The following refractive index, Grüneisen parameter, bulk modulus and linear thermal expansion coefficient at 300 K values were obtained from Quantum ESPRESSO calculations with PBE. The set comprised 7 crystals of two elements.

```
crystal     structure  long-wavelength refractive index  Grüneisen parameter at 300 K  bulk modulus (GPa)  linear thermal expansion at 300 K (×10⁻⁶/K)
BeSe      zinc blende                               2.5                         0.884                75.7                                         7.40
CaSe        rock salt                               2.4                         1.518                47.9                                        15.82
BeS       zinc blende                               2.3                         0.865                93.2                                         6.44
SrSe        rock salt                               2.3                         1.499                41.3                                        15.67
Li2Te    antifluorite                               2.2                         1.228                26.0                                        25.56
Li2Se    antifluorite                               2.1                         1.253                33.7                                        24.95
Rb2S     antifluorite                               1.8                         1.443                15.7                                        31.05
```

As a rule, where the linear thermal expansion coefficient at 300 K was larger, the bulk modulus was lower. Against the tendency, CaSe shows a larger linear thermal expansion coefficient at 300 K than SrSe (15.82 ×10⁻⁶/K vs. 15.67 ×10⁻⁶/K), while its bulk modulus is higher (47.9 GPa vs. 41.3 GPa). Of all entries, BeS had the highest bulk modulus (93.2 GPa) and Rb2S the lowest (15.7 GPa).